Calculations with PBEsol in the unnamed code give the density of states near the Fermi level, distance to the site's neighbours and change in volume per atom of the 9 point defects in crystals that contain gold listed here.

| crystal | crystal structure | defect | DOS within 0.4 eV of the Fermi level (states/eV per atom) | mean distance to neighbours (Å) | change in volume (%) |
|---|---|---|---|---|---|
| RbIn2Au4 | I4/mcm | Cs-doped, cell of 28 atoms | 0.331 | 3.473 | 0.99 |
| AuSn | NiAs type | Na-doped, cell of 32 atoms | 0.344 | 2.959 | -0.18 |
| CuAuSn8 | C222 | 12.5% Sb | 0.435 | 2.952 | 0.24 |
| TiAu | P4/nmm | Pt-doped, cell of 32 atoms | 0.612 | 2.951 | -0.31 |
| Ni4CuAuSn2 | R-3m | Li-doped, cell of 32 atoms | 0.508 | 2.803 | 0.43 |
| MgAu2Sn2Pb | R3m | 7.14% Ge | 0.390 | 2.667 | -0.60 |
| Ni3Au3Sn2 | R-3m | 16.7% Zn | 0.461 | 2.609 | -1.99 |
| LiGaAu | half-Heusler | 25% Cu | 0.408 | 2.574 | -1.27 |
| CaAl8Au4Si | P4mm | Pt-doped, cell of 28 atoms | 0.297 | 2.484 | -0.50 |

The density of states near the Fermi level ranges from 0.297 states/eV per atom for Pt-doped CaAl8Au4Si to 0.612 states/eV per atom for Pt-doped TiAu. No consistent pattern links the density of states near the Fermi level to the change in volume per atom in these data.